Calculated defect formation energy, maximum shift of a host atom and outward shift of the neighbours for point defects in crystals that contain sulfur

Below are defect formation energy, maximum shift of a host atom and outward shift of the neighbours for 7 point defects in crystals that contain sulfur. Every value comes from SevenNet-l3i5+D3(BJ) calculations done in SevenNet.

```
crystal     crystal structure                                                                                defect  defect formation energy (eV)  max. shift of a host atom (Å)  mean outward shift of neighbours (Å)
BaPt2S3              P4_12_12                                                          Pt vacancy, cell of 23 atoms                         1.537                          0.262                                   0.0
Be3CS                    P3m1  Be vacancy (6-fold site), −1.2% biaxial strain in the (0001) plane, cell of 34 atoms                         1.127                          1.561                                   0.0
Ga2In2Se3S               P3m1                                                           S vacancy, cell of 31 atoms                         2.382                          0.327                                   0.3
Zr3Se4S2                P-3m1                                                    Se-on-S antisite, cell of 36 atoms                         0.503                          0.048                                   0.0
SnSeS                    P3m1                                           Sn vacancy (next to 6 Se), cell of 23 atoms                         2.668                          1.599                                  -0.2
Sn4SeS7                    Cm                                             S vacancy (site 3 of 7), cell of 23 atoms                         1.722                          0.622                                   0.0
TiSn2Se5S                P3m1                                      S-on-Se antisite (site 4 of 5), cell of 36 atoms                        -0.345                          0.058                                  -0.1
```

Of all entries, the Sn vacancy in SnSeS comes out with the largest maximum shift of a host atom (1.599 Å) and the Se-on-S antisite in Zr3Se4S2 with the smallest maximum shift of a host atom (0.048 Å). There is a general tendency for a larger maximum shift of a host atom to come with a higher defect formation energy. Not every pair follows the tendency. The maximum shift of a host atom of the Be vacancy in Be3CS is larger than that of the S vacancy in Ga2In2Se3S (1.561 Å versus 0.327 Å), while its defect formation energy of 1.127 eV is lower than the 2.382 eV of the S vacancy in Ga2In2Se3S.

These are neutral defects, with energies given for exchange of atoms with the pure elements.